# Calculated defect formation energy and maximum shift of a host atom for point defects in crystals that contain silver

This table holds the calculated defect formation energy and maximum shift of a host atom of 13 point defects in crystals that contain silver. The calculations were done in MACE at the MACE-MPA-0 level.

\begin{tabular}{lrrrr}
\hline
crystal & crystal structure & defect & defect formation energy (eV) & max. shift of a host atom (Å) \\
\hline
SrAg2Ge2 & I4/mmm & Ag-on-Sr antisite, cell of 25 atoms & 3.19 & 0.107 \\
NaAg3Br2Cl2 & P4mm & Cl vacancy (next to 2 Ag and 4 Na), cell of 31 atoms & 2.58 & 0.398 \\
AgGaS2 & I-42d & S vacancy, cell of 31 atoms & 2.31 & 1.131 \\
Al2CoAg & P4/mmm & Al-on-Co antisite, −2.4\% biaxial strain in the (001) plane, cell of 32 atoms & 1.75 & 0.135 \\
FeAgAs & P4/nmm & Ag-on-As antisite, cell of 24 atoms & 1.72 & 0.174 \\
SrAg2 & Imma & Sr vacancy, cell of 23 atoms & 1.36 & 0.143 \\
Li2AlAg & F-43m & Li vacancy (next to 4 Ag and 4 Li), cell of 31 atoms & 1.16 & 0.223 \\
Mg2In3Ag3 & P-6m2 & Ag interstitial, cell of 25 atoms & 0.98 & 1.638 \\
Ta2Cu3Ag & P3m1 & Ag-on-Ta antisite (next to 6 Cu and 6 Ta), cell of 24 atoms & 0.28 & 0.040 \\
Zr3Ag4Ge2 & P-62m & Ag vacancy (9-fold site), cell of 26 atoms & 0.15 & 0.469 \\
TaAgO3 & R-3c & Ag vacancy, cell of 39 atoms & 0.06 & 0.052 \\
LiAg2Sn & Heusler & Li-on-Ag antisite, cell of 32 atoms & -0.54 & 0.033 \\
Li2AlAgN2 & Pmn2\_1 & Ag vacancy, cell of 23 atoms & -0.79 & 2.150 \\
\hline
\end{tabular}

The largest maximum shift of a host atom in the table belongs to the Ag vacancy in Li2AlAgN2, with 2.150 Å, and the smallest to the Li-on-Ag antisite in LiAg2Sn, with 0.033 Å. The defect formation energy does not follow the maximum shift of a host atom in any clear way in this set.